The table lists the calculated electron affinity, band gap and ionisation energy of 14 films with (001) faces. All values were obtained with HSE06 in VASP. The structures used here were obtained from a previous relaxation with PBEsol.

```
crystal	crystal structure	film	electron affinity (eV)	band gap (eV)	ionisation energy (eV)
Ag2Te(001)	P2_1/c	3.8 Å	3.47	0.48	3.953
PdRuSi2(001)	P2_1	4.7 Å	4.55	0.55	5.102
PtP2(001)	Pa-3	5.7 Å	4.78	1.03	5.816
Sc3In2N5(001)	–	11 Å, In at the surface	3.26	1.10	4.361
Si(001)	diamond	12.2 Å, H-capped	3.63	1.76	5.383
SnS2(001)	Fd-3m	7.8 Å	4.65	1.94	6.586
Zr3S2O4(001)	–	8 Å, S at the surface	4.80	2.45	7.257
GeSnO4(001)	P-42_1m	6.1 Å	6.17	3.02	9.189
TeO2(001)	P4_32_12	9.3 Å	2.39	3.70	6.096
HfTiO4(001)	–	7 Å, O at the surface	3.53	4.70	8.225
LaTaO4(001)	P2_1/c	7.6 Å	1.13	5.57	6.706
ZrGeO4(001)	I4_1/a	7.9 Å	3.07	5.63	8.701
HfO2(001)	–	8 Å, O at the surface	2.54	5.78	8.323
CO2(001)	P4_12_12	5.6 Å	2.97	7.51	10.481
```

The ionisation energies and band gaps in the table are broadly correlated: crystals with a higher ionisation energy mostly show a larger band gap. This trend is not followed by GeSnO4(001) and LaTaO4(001). For GeSnO4(001), the ionisation energy is 9.189 eV and the band gap is 3.02 eV, while for LaTaO4(001) they are 6.706 eV and 5.57 eV. Thus the ionisation energy of GeSnO4(001) is higher, but its band gap is smaller.

The tendency is also not followed by Zr3S2O4(001) and TeO2(001). A higher ionisation energy is computed for Zr3S2O4(001) (7.257 eV) than for TeO2(001) (6.096 eV), whereas the band gap of Zr3S2O4(001), 2.45 eV, is smaller than that of TeO2(001), 3.70 eV. The band gap ranges from 0.48 eV for Ag2Te(001) to 7.51 eV for CO2(001).